### Calculated density of states near the Fermi level and defect formation energy for tantalum vacancies in crystals that contain carbon

This table lists the density of states near the Fermi level and defect formation energy of 9 tantalum vacancies in crystals that contain carbon, as calculated with PBEsol in GPAW.

| crystal | crystal structure | defect | DOS within 0.4 eV of the Fermi level (states/eV per atom) | defect formation energy (eV) |
|---|---|---|---|---|
| HfTaC2 | R-3m | Ta vacancy, cell of 27 atoms | 0.24 | 6.678 |
| HfTa4C5 | C2/m | Ta vacancy (site 2 of 2), cell of 29 atoms | 0.25 | 5.090 |
| HfTa2C3 | P-3m1 | Ta vacancy, cell of 23 atoms | 0.25 | 5.974 |
| Ta2NbWC4 | P3m1 | Ta vacancy (site 1 of 2), cell of 31 atoms | 0.26 | 5.409 |
| TiTa3C4 | P4/mmm | Ta vacancy (site 2 of 2), cell of 31 atoms | 0.28 | 5.025 |
| ScTaC2 | R-3m | Ta vacancy, cell of 27 atoms | 0.34 | 9.695 |
| TaC | P6_3mc | Ta vacancy (site 2 of 2), cell of 31 atoms | 0.37 | 4.367 |
| TiTaAlC | P-3m1 | Ta vacancy, cell of 31 atoms | 0.38 | 4.152 |
| Ta2C | CdI2 type | Ta vacancy, −1.5% biaxial strain in the (0001) plane, cell of 26 atoms | 0.39 | 4.356 |

With 9.695 eV, the Ta vacancy in ScTaC2 has the highest defect formation energy listed, while the Ta vacancy in TiTaAlC has the lowest at 4.152 eV. In most cases, the crystals whose defect formation energy is higher have a lower density of states near the Fermi level. Against the tendency, the Ta vacancy in ScTaC2 has a higher defect formation energy than the Ta vacancy in HfTa4C5 (9.695 eV against 5.090 eV) and still a density of states near the Fermi level that is higher, 0.34 states/eV per atom against 0.25 states/eV per atom. The defects are neutral, and their energies are for atoms exchanged with the pure elements.